We calculated volume per atom, effective hole mass and effective electron mass for 13 crystals that contain nitrogen with LDA, using Quantum ESPRESSO. The table gives the results.

| crystal | structure | volume per atom (Å³) | hole mass (mₑ) | electron mass (mₑ) |
|---|---|---|---|---|
| AlB3N4 | P-6m2 | 10.4 | 1.2 | 0.65 |
| Sc2GaN3 | P-3m1 | 10.3 | 0.6 | 0.37 |
| Y2ScGaN4 | R-3m | 12.0 | 0.6 | 0.30 |
| Li2GeN2 | I4/mmm | 13.6 | 1.1 | 0.42 |
| B2PN | P-4m2 | 8.4 | 0.2 | 0.24 |
| Ga4InN5 | R3m | 11.8 | 0.5 | 0.13 |
| CaMg2PN | P4/mmm | 15.8 | 0.1 | 0.06 |
| YGaN2 | R-3m | 11.5 | 0.7 | 0.40 |
| AsNO | I2_12_12_1 | 14.6 | 1.9 | 0.47 |
| Li2SiN2 | I4/mmm | 13.0 | 1.3 | 0.33 |
| KLi2BN2 | I4/mmm | 10.9 | 1.2 | 0.51 |
| Sc5GaN6 | P-62m | 12.4 | 0.4 | 0.43 |
| Ge5SnN8 | R-3m | 10.3 | 0.8 | 0.21 |

The effective hole mass and the volume per atom show no clear relation in this table. The largest volume per atom is found for CaMg2PN and the smallest volume per atom for B2PN, at 15.8 Å³ and 8.4 Å³. Separating the 3 crystals that contain boron gives a mean volume per atom of 9.9 Å³ for them and 12.5 Å³ for the rest.

Whether every crystal listed here can be made is not settled by these calculations. Some are known only on paper.